## Films that contain oxygen and their calculated band gap and ionisation energy

Below are calculated values of the band gap and ionisation energy for 9 films that contain oxygen, obtained with PBE in SIESTA 5.4.2.

```
crystal         crystal structure                    film  band gap (eV)  ionisation energy (eV)
MgZn2O3(100)                   C2                   9.7 Å            1.8                     5.6
ZnO(11-20)               wurtzite                   4.9 Å            1.9                     5.8
MgZn3O4(010)                   Cm                   4.9 Å            2.0                     5.7
SrCaTi2O6(100)              I-42m                   8.2 Å            2.4                     5.8
TiO2(10-11)                P3_121                   3.9 Å            2.6                     7.3
Al2O3(001)                   C2/m                  22.0 Å            2.8                     6.6
YNbO4(010)                   C2/c                  16.6 Å            3.3                     6.9
HfTiO4(100)               P-42_1m                   4.8 Å            3.6                     7.5
HfO2(100)                       –  10 Å, O at the surface            4.1                     6.8
```

At one end of the range sits HfTiO4(100), whose ionisation energy is 7.5 eV, and at the other end sits MgZn2O3(100), with 5.6 eV. There is a general tendency for the ionisation energy to be higher where the band gap is larger. HfO2(100) and TiO2(10-11) go against this tendency: with a band gap of 4.1 eV, HfO2(100) exceeds TiO2(10-11) (2.6 eV) in this respect, yet its ionisation energy, 6.8 eV, is lower than that of TiO2(10-11), 7.3 eV. Taken as a group, the 3 crystals that contain zinc average 5.7 eV in ionisation energy, against 6.8 eV for all other entries.